Listed here are 9 nitrogen-doped crystals together with their density of states near the Fermi level and substitution energy, each value having been calculated at the PBE level in CP2K 2026.2.

| crystal | crystal structure | defect | DOS within 0.4 eV of the Fermi level (states/eV per atom) | substitution energy (eV) |
|---|---|---|---|---|
| SiC | Pmm2 | N-doped, +2.4% biaxial strain in the (010) plane, cell of 32 atoms | 0.171 | 1.749 |
| HfMoC | P3m1 | N-doped, cell of 27 atoms | 0.532 | -1.326 |
| Ta2Si3C5 | R3m | N-doped, cell of 30 atoms | 0.242 | -1.232 |
| YB2C2 | P4/mbm | N-doped, cell of 30 atoms | 0.175 | 3.506 |
| Ga3Sb2As | P3m1 | N-doped, cell of 24 atoms | 0.137 | 2.024 |
| Ti3NbC4 | R-3m | N-doped, cell of 32 atoms | 0.265 | -1.875 |
| Zr2NbMoC4 | C2/m | N-doped, cell of 32 atoms | 0.337 | -1.512 |
| TiTa2C3 | P-3m1 | N-doped, cell of 24 atoms | 0.333 | -1.299 |
| TiNbInC | P-6m2 | N-doped, cell of 32 atoms | 0.405 | -1.258 |

The density of states near the Fermi level ranges from 0.137 states/eV per atom for N-doped Ga3Sb2As to 0.532 states/eV per atom for N-doped HfMoC. A higher density of states near the Fermi level is usually accompanied by a lower substitution energy in this table. Not every crystal fits. N-doped TiNbInC has a higher density of states near the Fermi level than N-doped Ti3NbC4 (0.405 states/eV per atom against 0.265 states/eV per atom), but a higher substitution energy (-1.258 eV against -1.875 eV). Only neutral defects are treated, and the energies assume that atoms are exchanged with the pure elements.